The minimum direct gaps below are computed values. We got them with LDA in GPAW, for 13 crystals that contain oxygen. The geometries here were relaxed with rev-vdW-DF2 first. These calculations used them as they were. Everything is calculated except the mean atomic mass. That one you read off the formula.

```
crystal,mean atomic mass (u),minimum direct gap (eV)
MgGeO2 (Pnma),32.23,1.255
ZnGeO2 (Cm),42.50,2.249
MgSnO2 (P2_1/m),43.75,2.245
MgSn2O3 (P4/nmm),51.62,1.555
HgWSO6 (P-42_1m),56.94,1.838
MgSn5O6 (P4mm),59.49,1.435
CdGeSn2O4 (Cm),60.81,0.720
GeSn3O4 (P2_1),61.59,1.376
ZrTi2Pb3O9 (P4mm),63.50,1.969
ZrSn2Pb3O9 (P4mm),72.95,2.319
Ge3Pb5O8 (Cm),86.37,0.750
ZnPb2O3 (P4mm),87.96,1.541
SnPb3O4 (P4mm),100.54,1.742
```

- For the minimum direct gap, the two ends are ZrSn2Pb3O9 at 2.319 eV and CdGeSn2O4 at 0.720 eV.
- What about the mean atomic mass and the minimum direct gap? In this table I don't see a clear link between them.
- Here's a pair worth a look. Mean atomic mass: 60.81 u for CdGeSn2O4, 61.59 u for GeSn3O4. Close. Minimum direct gap: 0.720 eV and 1.376 eV. Not close.